**Young's modulus and elastic constant C11 of crystals that contain lead**

For 9 crystals that contain lead, the Young's modulus and elastic constant C11 were calculated with PET-MAD-S 1.6+D3(BJ) using UPET. The values are given below. No calculation is needed for the mean atomic mass, which is fixed by the formula of each crystal.

| crystal | structure | Young's modulus (GPa) | mean atomic mass (u) | C11 (GPa) |
|---|---|---|---|---|
| MgPb2Br6 | P-31m | 34.9 | 102 | 47.31 |
| BaPbF4 | P4/nmm | 41.3 | 70 | 102.73 |
| PbTiO3 | P4mm | 123.0 | 61 | 238.49 |
| Ru4Ge3Pb | R3 | 173.6 | 104 | 247.14 |
| GePbC2 | P3m1 | 198.4 | 76 | 238.30 |
| SiPbC2 | P3m1 | 208.4 | 65 | 268.05 |
| GePbC2 | P-4m2 | 209.8 | 76 | 273.88 |
| Ba2TiPbO6 | Fm-3m | 229.9 | 63 | 277.29 |
| PbTiO3 | cubic perovskite | 252.9 | 61 | 305.05 |

On the whole, Young's modulus increases along with elastic constant C11: where the elastic constant C11 is higher, the Young's modulus is usually higher too. A counterexample is given by PbTiO3 (P4mm) and GePbC2 (P3m1). Although PbTiO3 (P4mm) has the higher elastic constant C11 (238.49 GPa against 238.30 GPa), a lower Young's modulus is obtained for it (123.0 GPa against 198.4 GPa). Averaged over the 3 crystals that contain oxygen, the elastic constant C11 comes to 273.61 GPa, while the other crystals give a mean of 196.24 GPa. The highest elastic constant C11 in the table is found for PbTiO3 (cubic perovskite) (305.05 GPa), and the lowest elastic constant C11 for MgPb2Br6 (47.31 GPa).